## Calculated minimum direct gap and density of crystals that contain selenium

Below are calculated values for 18 crystals that contain selenium. The table gives the minimum direct gap and density, computed with r2SCAN+D3(BJ)-ATM in the unnamed code.

```
crystal        structure  minimum direct gap (eV)  density (g/cm³)
Bi4Se3O3              C2                      1.4            7.811
MoTeSe              Pnma                      1.2            7.087
Mo4Te3Se5             Pm                      1.1            7.060
In3BiTe5Se            Cm                      0.5            6.830
MgHg2SeS2           P3m1                      0.3            6.118
TaNbSe5               P1                      0.4            5.998
ZrHf3Se3S5            Cm                      1.0            5.941
MoSeS               Pnma                      1.5            5.846
SnSe2          CdI2 type                      1.5            5.769
Sn4Se5S3              Cm                      1.2            5.270
Ga2In2Se3S          P3m1                      1.1            5.003
GaSe              P6_3mc                      1.5            4.987
Sn2SeS3               Cm                      1.6            4.735
Al2GaInTeSe3          Cm                      1.7            4.517
MgZn2SeS2           P3m1                      2.4            3.858
Al4Se3S             P3m1                      2.8            3.222
SnH20Se2C8Cl4     P2_1/c                      3.1            2.152
H6SeC8              P2_1                      2.6            1.837
```

In general, a higher density goes with a smaller minimum direct gap. Compare Bi4Se3O3 with TaNbSe5. The density is 7.811 g/cm³ for Bi4Se3O3 and 5.998 g/cm³ for TaNbSe5. The minimum direct gap is 1.4 eV for Bi4Se3O3 and 0.4 eV for TaNbSe5, so it is larger for the crystal with the higher density. At the top of the range in density is Bi4Se3O3, with 7.811 g/cm³. At the bottom is H6SeC8, with 1.837 g/cm³. The 3 crystals that contain molybdenum have a mean density of 6.664 g/cm³. The others have a mean of 4.937 g/cm³.